Results for crystals of space group Pm: density and mean nearest-neighbour distance

Here the calculated density and mean nearest-neighbour distance are shown for 10 crystals of space group Pm. The values come from MACE-MPA-0 calculations carried out in MACE. The mean atomic mass in the table is not a result of the calculations. It follows directly from the chemical formula.

| crystal | mean atomic mass (u) | density (g/cm³) | mean nearest-neighbour distance (Å) |
|---|---|---|---|
| YAlGa2P4 | 47.4 | 3.408 | 2.41 |
| HfTiV2Si4 | 55.1 | 6.334 | 2.45 |
| NbW2Mo | 139.1 | 14.055 | 2.76 |
| Co3Ni3Si2Ge | 53.5 | 7.745 | 2.29 |
| Ge2SnN4 | 45.7 | 5.390 | 1.89 |
| CoPdSiGe | 66.5 | 7.909 | 2.36 |
| AlIn3As4 | 83.9 | 4.976 | 2.58 |
| Mg2In2HgSi | 84.5 | 6.106 | 2.85 |
| ZrHfTi2Si2Ge2 | 70.9 | 7.059 | 2.56 |
| Co3IrSi4 | 60.2 | 8.054 | 2.30 |

The two ends of the mean nearest-neighbour distance column are Mg2In2HgSi, whose value of 2.85 Å is the largest, and Ge2SnN4, whose value of 1.89 Å is the smallest. The mean nearest-neighbour distance mostly follows the mean atomic mass, so that a higher mean atomic mass tends to come with a larger mean nearest-neighbour distance. HfTiV2Si4 and CoPdSiGe are one counterexample. The mean atomic mass of CoPdSiGe (66.5 u) is higher than that of HfTiV2Si4 (55.1 u), but the mean nearest-neighbour distance of CoPdSiGe (2.36 Å) is smaller than that of HfTiV2Si4 (2.45 Å).